## Mean nearest-neighbour distance, density of states near the Fermi level and work function of films that contain tungsten

Let's look at 8 films that contain tungsten. We use GPAW 26.7.0 with PBEsol to calculate their mean nearest-neighbour distance, density of states near the Fermi level and work function, and the table sums them up.

| crystal | crystal structure | film | mean nearest-neighbour distance (Å) | DOS within 0.2 eV of the Fermi level (states/eV per atom) | work function (eV) |
|---|---|---|---|---|---|
| NbW2Mo4(0001) | – | 13 Å, Nb at the surface | 2.6334 | 0.9 | 3.5 |
| Ta5Nb9W6(110) | – | 12 Å, W at the surface | 2.7089 | 1.2 | 4.8 |
| TiW2Si2Ge(001) | – | 12 Å, Ti at the surface | 2.6050 | 0.7 | 3.4 |
| WSiGe(100) | P4/nmm | 6.5 Å | 2.5646 | 0.7 | 4.9 |
| Al3W2B10(11-20) | – | 8 Å, W at the surface | 1.9247 | 0.2 | 5.3 |
| WN(11-20) | WC type | 7.1 Å | 2.1208 | 0.6 | 4.6 |
| TaWSi4(100) | C2/m | 4.0 Å | 2.5270 | 0.8 | 4.4 |
| Ta2W(110) | – | 14 Å, W at the surface | 2.7184 | 1.1 | 4.8 |

If we compare any two crystals, the one with the larger mean nearest-neighbour distance most often has the higher density of states near the Fermi level as well. TiW2Si2Ge(001) breaks this: its mean nearest-neighbour distance is 2.6050 Å against 2.5270 Å for TaWSi4(100), so it has the larger mean nearest-neighbour distance, yet its density of states near the Fermi level of 0.7 states/eV per atom is lower than the 0.8 states/eV per atom of TaWSi4(100). If we scan the density of states near the Fermi level column, Ta5Nb9W6(110) comes out on top and Al3W2B10(11-20) ends up at the bottom.